This memo collects calculated surface energy, band gap, ionisation energy and electron affinity for 6 films with (110) faces that contain carbon. The calculations were run with PBEsol in Quantum ESPRESSO.

<table>
<tr><th>crystal</th><th>crystal structure</th><th>film</th><th>surface energy (J/m²)</th><th>band gap (eV)</th><th>ionisation energy (eV)</th><th>electron affinity (eV)</th></tr>
<tr><td>SiCO4(110)</td><td>C222_1</td><td>4.4 Å</td><td>0.52</td><td>6.31</td><td>8.6</td><td>2.3</td></tr>
<tr><td>Li4PC2N3(110)</td><td>Amm2</td><td>8.0 Å</td><td>0.13</td><td>3.03</td><td>4.9</td><td>1.9</td></tr>
<tr><td>CdCN2(110)</td><td>I-42d</td><td>10.3 Å</td><td>0.30</td><td>2.20</td><td>6.0</td><td>3.8</td></tr>
<tr><td>CaC2(110)</td><td>I4/mmm</td><td>13.5 Å</td><td>0.43</td><td>1.14</td><td>4.9</td><td>3.8</td></tr>
<tr><td>BPC2(110)</td><td>P222_1</td><td>14.3 Å</td><td>2.10</td><td>0.40</td><td>5.1</td><td>4.7</td></tr>
<tr><td>TiC(110)</td><td>zinc blende</td><td>10.0 Å</td><td>2.07</td><td>0.25</td><td>3.6</td><td>3.4</td></tr>
</table>

The highest ionisation energy in the table belongs to SiCO4(110) (8.6 eV), and the lowest belongs to TiC(110) (3.6 eV). In most cases, a larger band gap goes together with a higher ionisation energy. Compare Li4PC2N3(110) and BPC2(110): the band gap is larger for Li4PC2N3(110) (3.03 eV as opposed to 0.40 eV), yet the ionisation energy of Li4PC2N3(110) is lower, at 4.9 eV against 5.1 eV.